## Mean nearest-neighbour distance, work function and density of states near the Fermi level of films with (001) faces that contain titanium

For 12 films with (001) faces that contain titanium, the mean nearest-neighbour distance, work function and density of states near the Fermi level were calculated with PBE in GPAW, and the results are collected in the table.

```
crystal,crystal structure,film,mean nearest-neighbour distance (Å),work function (eV),DOS within 0.2 eV of the Fermi level (states/eV per atom)
HfTiC2(001),–,"9 Å, Hf at the surface",2.15,3.889,0.188
ZrTiC2(001),–,"9 Å, Zr at the surface",2.16,3.542,0.212
Ti2Ta3C5(001),–,"11 Å, Ti at the surface",2.16,3.920,0.401
TiSi2(001),Cmcm,7.2 Å,2.47,4.427,0.457
HfTi2N3(001),Immm,4.6 Å,2.13,3.406,0.558
HfTiSi4(001),–,"9 Å, Hf at the surface",2.58,3.582,0.565
TiN(001),rock salt,4.2 Å,2.07,2.640,0.572
Hf3Ti2Ni5(001),–,"10 Å, Ti at the surface",2.52,4.052,0.966
Ti5Te4(001),I4/m,5.6 Å,2.72,3.867,1.004
TiRuSi(001),Pnma,3.6 Å,2.43,3.908,1.037
Ti3Al2Ga(001),–,"14 Å, Al at the surface",2.78,4.371,1.095
Ti(001),–,"12 Å, Ti at the surface",2.83,4.039,2.126
```

- Of the crystals in the table, Ti(001) has the largest mean nearest-neighbour distance at 2.83 Å, and TiN(001) has the smallest, at 2.07 Å.
- On the whole, the mean nearest-neighbour distance and the density of states near the Fermi level rise together: where the mean nearest-neighbour distance is larger, the density of states near the Fermi level is mostly higher too.
- The trend does not hold everywhere. Compared with TiN(001), ZrTiC2(001) has a larger mean nearest-neighbour distance (2.16 Å against 2.07 Å), but its density of states near the Fermi level is lower (0.212 states/eV per atom against 0.572 states/eV per atom).